**Formation energy and mean nearest-neighbour distance for a set of crystals of space group I4mm**

PBEsol calculations in VASP gave the formation energy and mean nearest-neighbour distance listed here for 8 crystals of space group I4mm. The column of mean atomic mass is taken from the formula alone.

```
crystal,mean atomic mass (u),formation energy (eV/atom),mean nearest-neighbour distance (Å)
InCu2AuSn2,112.72,-0.03,2.7079
Ge4SnTe2Se3,90.13,-0.19,2.6969
CeCuPbO4,67.84,-1.95,2.1514
CaMn2AsP,51.17,-0.70,2.4202
LuScNiO4,48.95,-2.52,1.9272
Cs2MnHF5,46.31,-2.33,2.0603
Sc4AlIn2N7,38.18,-1.26,2.1580
CaZrCuO4,36.98,-2.51,2.0295
```

The highest formation energy belongs to InCu2AuSn2 (-0.03 eV/atom), the lowest to LuScNiO4 (-2.52 eV/atom). The order by mean nearest-neighbour distance matches the order by formation energy without exception. The 3 crystals that contain oxygen have a mean formation energy of -2.33 eV/atom, the others one of -0.90 eV/atom.

Not all of these crystals need be makeable: such calculations do not show this, and some exist only on paper.